# The Poisson's ratio and effective hole mass of crystals of space group Cmc2_1 from calculation

For 12 crystals of space group Cmc2_1, the table gives the Poisson's ratio and effective hole mass as calculated with PBEsol in the unnamed code.

| crystal | Poisson's ratio | hole mass (mₑ) |
|---|---|---|
| Al2GaN3 | 0.2563 | 0.665 |
| Si2N2O | 0.2024 | 2.354 |
| B3As2N | 0.1514 | 0.413 |
| LuTaO4 | 0.2479 | 1.867 |
| AlGa2N3 | 0.2593 | 0.532 |
| B3P2N | 0.1459 | 0.569 |
| Al3P2N | 0.2878 | 0.574 |
| Ge2N2O | 0.1951 | 1.552 |
| ZnCd2Te3 | 0.3338 | 0.184 |
| Ag2SiTe3 | 0.3575 | 0.461 |
| Ge2As2O | 0.2097 | 0.382 |
| Ag2SiSe3 | 0.3738 | 0.609 |

In this set, the Poisson's ratio does not follow the effective hole mass in any clear way. Averaged over the 4 crystals that contain oxygen, the effective hole mass is 1.539 mₑ. The remaining crystals average 0.501 mₑ.